## Young's modulus, maximum zone-centre phonon frequency without LO shift and bulk modulus of crystals of space group Pm

The values of Young's modulus, maximum zone-centre phonon frequency without LO shift and bulk modulus below were calculated, not measured. They cover 9 crystals of space group Pm and were obtained with MACE-MPA-0 in MACE.

```
crystal,Young's modulus (GPa),"max. phonon at Γ, no LO shift (cm⁻¹)",bulk modulus (GPa)
CoPtRu2Si4,240.6,411.3,189
ZrHfTa2O8,189.2,583.3,185
Co4Ni4Si5Ge3,197.3,367.4,167
Ni4Ru4Si5Ge3,209.9,368.1,166
Co3PtSiGe3,188.4,355.2,160
Cu5AgSn2,74.6,182.5,96
Ga5InAs3P3,92.4,348.0,71
Al4Ga4Sb3As5,76.0,333.6,60
AlGa7Sb2As6,74.3,331.2,57
```

The Young's modulus ranges from 74.3 GPa for AlGa7Sb2As6 to 240.6 GPa for CoPtRu2Si4. The Young's modulus and the bulk modulus tend to rise together. Ni4Ru4Si5Ge3 and ZrHfTa2O8 go against the tendency. The Young's modulus is higher for Ni4Ru4Si5Ge3, at 209.9 GPa against 189.2 GPa. Its bulk modulus is still lower, at 166 GPa against 185 GPa.